# Calculated density and volume per atom for crystals of space group Pm

Each row is one of 13 crystals of space group Pm, with its calculated density and volume per atom. The method was PET-OMat-S, and the program was UPET.

```
crystal        density (g/cm³)  volume per atom (Å³)
Co2Pd3Pt2Si              12.66                  14.0
Pt2Ru2Si3Ge              10.53                  14.8
MnCo2Ni6Pd3               9.52                  12.3
MnFeCoNi6Pd3              9.43                  12.3
Zr4Pd3PtSi3Ge             8.54                  16.8
Nb3Ru3Si2GeSn             7.92                  17.4
TaNb3P3N                  7.89                  14.9
LaLuY2O6                  6.87                  14.2
ZrNb3Si4                  6.23                  16.1
Ti2V2PdSi3                5.48                  14.7
AlTlAsP                   5.45                  25.7
Cd4TeSe2S                 5.23                  30.5
Si4Ge3Sn4C5               5.18                  17.3
```

Where the volume per atom is larger, the density is mostly lower. Compare Zr4Pd3PtSi3Ge with Ti2V2PdSi3. The volume per atom is 16.8 Å³ for Zr4Pd3PtSi3Ge and 14.7 Å³ for Ti2V2PdSi3. The density is 8.54 g/cm³ and 5.48 g/cm³. So Zr4Pd3PtSi3Ge has the larger volume per atom and yet the higher density. Mean atomic mass decides this case. It is 86 u for Zr4Pd3PtSi3Ge and 49 u for Ti2V2PdSi3. Density is that mass over the volume per atom, so Zr4Pd3PtSi3Ge is denser despite its larger volume per atom. The 3 crystals that contain platinum have a mean density of 10.58 g/cm³. The others average 6.92 g/cm³. In volume per atom, Pt2Ru2Si3Ge and Ti2V2PdSi3 are close, at 14.8 Å³ and 14.7 Å³. In density they are far apart, at 10.53 g/cm³ and 5.48 g/cm³. At the top for density stands Co2Pd3Pt2Si, with 12.66 g/cm³. At the bottom stands Si4Ge3Sn4C5, with 5.18 g/cm³.